# Crystals that contain indium: calculated longitudinal speed of sound, density and estimated Vickers hardness

The table below lists the longitudinal speed of sound, density and estimated Vickers hardness of 17 crystals that contain indium, all calculated with LDA in CP2K.

| crystal | structure | longitudinal speed of sound (km/s) | density (g/cm³) | estimated Vickers hardness (GPa) |
|---|---|---|---|---|
| AlInP2 | P3m1 | 5.888 | 3.79 | 6 |
| GaIn3P4 | P-43m | 5.144 | 4.75 | 6 |
| Al2InAs3 | Imm2 | 5.111 | 4.56 | 6 |
| Ga2InAs2P | I-4m2 | 4.908 | 5.23 | 6 |
| AlInAs2 | R3m | 4.791 | 4.87 | 5 |
| Al2GaInSb2As2 | Pm | 4.584 | 4.97 | 5 |
| In2AsP | I-42d | 4.451 | 5.31 | 5 |
| In2AsP | P-4m2 | 4.445 | 5.31 | 5 |
| In2AsP | P3m1 | 4.421 | 5.31 | 5 |
| Al2InSb3 | Imm2 | 4.308 | 4.93 | 4 |
| InAs | zinc blende | 4.111 | 5.70 | 4 |
| InAlSb2 | P-4m2 | 4.110 | 5.18 | 4 |
| Ga3InSb4 | P-43m | 3.995 | 5.75 | 4 |
| AlGaIn2Sb4 | Pmm2 | 3.982 | 5.48 | 4 |
| AlGaIn2Sb4 | R3m | 3.940 | 5.47 | 4 |
| Ga5In3Sb8 | I-4m2 | 3.870 | 5.76 | 4 |
| GaIn2Sb3 | P3m1 | 3.764 | 5.79 | 4 |

The longitudinal speed of sound is highest for AlInP2, at 5.888 km/s, and lowest for GaIn2Sb3, at 3.764 km/s. The longitudinal speed of sound and the estimated Vickers hardness tend to rise together: where the longitudinal speed of sound is higher, the estimated Vickers hardness is usually higher too. If we split the table, the 8 crystals that contain antimony come to a mean longitudinal speed of sound of 4.069 km/s, and the remaining ones to 4.808 km/s. Volumes calculated with LDA are usually slightly smaller than measured, which makes the densities slightly too high. Calculations of this kind do not show whether all of these crystals can actually be made, and some of them exist only on paper.